### Computed transverse speed of sound, shear modulus, formation energy and longitudinal speed of sound for crystals that contain oxygen

For 8 crystals that contain oxygen, the table gives the transverse speed of sound, shear modulus, formation energy and longitudinal speed of sound as calculated with PBEsol in VASP.

```json
[
  {"crystal": "ZrHfO4", "structure": "P2_1/m", "transverse speed of sound (km/s)": 3.026, "shear modulus (GPa)": 77.3, "formation energy (eV/atom)": -3.592, "longitudinal speed of sound (km/s)": 5.982},
  {"crystal": "CaMo2PbO8", "structure": "I-4", "transverse speed of sound (km/s)": 2.328, "shear modulus (GPa)": 30.9, "formation energy (eV/atom)": -2.249, "longitudinal speed of sound (km/s)": 4.559},
  {"crystal": "Na2NbBiO6", "structure": "R3", "transverse speed of sound (km/s)": 3.367, "shear modulus (GPa)": 66.9, "formation energy (eV/atom)": -1.882, "longitudinal speed of sound (km/s)": 6.037},
  {"crystal": "AlFeBi2O6", "structure": "R3", "transverse speed of sound (km/s)": 2.560, "shear modulus (GPa)": 55.4, "formation energy (eV/atom)": -1.718, "longitudinal speed of sound (km/s)": 4.867},
  {"crystal": "Sc3InO", "structure": "Pm-3m", "transverse speed of sound (km/s)": 3.675, "shear modulus (GPa)": 70.1, "formation energy (eV/atom)": -1.593, "longitudinal speed of sound (km/s)": 6.233},
  {"crystal": "Rb2KNbO8", "structure": "I-42m", "transverse speed of sound (km/s)": 1.893, "shear modulus (GPa)": 13.4, "formation energy (eV/atom)": -1.492, "longitudinal speed of sound (km/s)": 3.667},
  {"crystal": "Ca6Si2SO", "structure": "C2/m", "transverse speed of sound (km/s)": 3.091, "shear modulus (GPa)": 23.1, "formation energy (eV/atom)": -1.251, "longitudinal speed of sound (km/s)": 5.827},
  {"crystal": "Rb2NaAuO", "structure": "P4/mmm", "transverse speed of sound (km/s)": 1.620, "shear modulus (GPa)": 12.7, "formation energy (eV/atom)": -0.679, "longitudinal speed of sound (km/s)": 2.824}
]
```

The data show a broad trend in which the shear modulus is lower where the formation energy is higher. Compared with CaMo2PbO8, Sc3InO has a higher formation energy (-1.593 eV/atom against -2.249 eV/atom) but a higher shear modulus (70.1 GPa against 30.9 GPa), contrary to the trend. Of all crystals listed, Rb2NaAuO shows the highest formation energy, at -0.679 eV/atom, while ZrHfO4 shows the lowest, at -3.592 eV/atom.